A table of defect formation energy, outward shift of the neighbours, gap between filled and empty levels and maximum shift of a host atom for point defects in crystals that contain sulfur

To get a feel for how such data can be read, we start from a table of 10 point defects in crystals that contain sulfur. Their defect formation energy, outward shift of the neighbours, gap between filled and empty levels and maximum shift of a host atom were calculated with PBEsol in VASP.

| crystal | crystal structure | defect | defect formation energy (eV) | mean outward shift of neighbours (Å) | gap between filled and empty levels (eV) | max. shift of a host atom (Å) |
|---|---|---|---|---|---|---|
| Be3CdSe3S | R3m | Se-on-S antisite, cell of 32 atoms | 0.39 | 0.10 | 2.531 | 0.10 |
| ZnS | P6_3mc | S vacancy (site 2 of 3), cell of 35 atoms | 1.99 | -0.27 | 2.013 | 0.54 |
| MgCdS2 | P3m1 | Cd-on-Mg antisite, cell of 36 atoms | 1.59 | 0.07 | 1.843 | 0.09 |
| CdZnS2 | P-4m2 | Cd-on-Zn antisite, cell of 32 atoms | 0.39 | 0.17 | 1.359 | 0.17 |
| Sb4Te3Se2S | – | Te-on-Se antisite (6-fold site), sheet, cell of 20 atoms | 0.34 | 0.09 | 0.731 | 0.20 |
| ZrHf2Se3S3 | – | S-on-Se antisite (next to 1 Hf and 2 Zr), sheet, cell of 27 atoms | -0.39 | -0.02 | 0.643 | 0.02 |
| Cd6Te2Se3S | P3m1 | Se-on-Cd antisite (site 1 of 6), cell of 36 atoms | 3.11 | 0.01 | 0.214 | 0.15 |
| Pb4Se3S | P4/mmm | Se-on-S antisite, cell of 32 atoms | -0.04 | 0.05 | 0.089 | 0.06 |
| Hg2SeS | P3m1 | S-on-Se antisite, cell of 36 atoms | 0.02 | -0.09 | 0.000 | 0.10 |
| AlTlSeS | R3m | Se vacancy, cell of 27 atoms | 1.83 | 0.26 | 0.000 | 0.26 |

As a rule of thumb for this table, a larger maximum shift of a host atom mostly comes with a higher defect formation energy, even if not every pair of crystals follows it. The comparison of the Te-on-Se antisite in Sb4Te3Se2S with the Cd-on-Mg antisite in MgCdS2 goes against the trend. Although the Te-on-Se antisite in Sb4Te3Se2S has the larger maximum shift of a host atom of the two, 0.20 Å rather than 0.09 Å, its defect formation energy is lower: 0.34 eV against 1.59 eV. We see the same kind of exception when we compare the Se vacancy in AlTlSeS with the Se-on-Cd antisite in Cd6Te2Se3S. The maximum shift of a host atom of the Se vacancy in AlTlSeS is larger, 0.26 Å rather than 0.15 Å, but its defect formation energy is lower, with 1.83 eV for the Se vacancy in AlTlSeS and 3.11 eV for the Se-on-Cd antisite in Cd6Te2Se3S. Of all the crystals listed, the S vacancy in ZnS has the largest maximum shift of a host atom (0.54 Å) and the S-on-Se antisite in ZrHf2Se3S3 the smallest (0.02 Å). It can also help to split the table into groups. The 7 crystals that contain selenium have a mean maximum shift of a host atom of 0.13 Å, while the rest have a mean of 0.27 Å. All defects here are neutral, and their energies refer to atoms exchanged with the pure elements.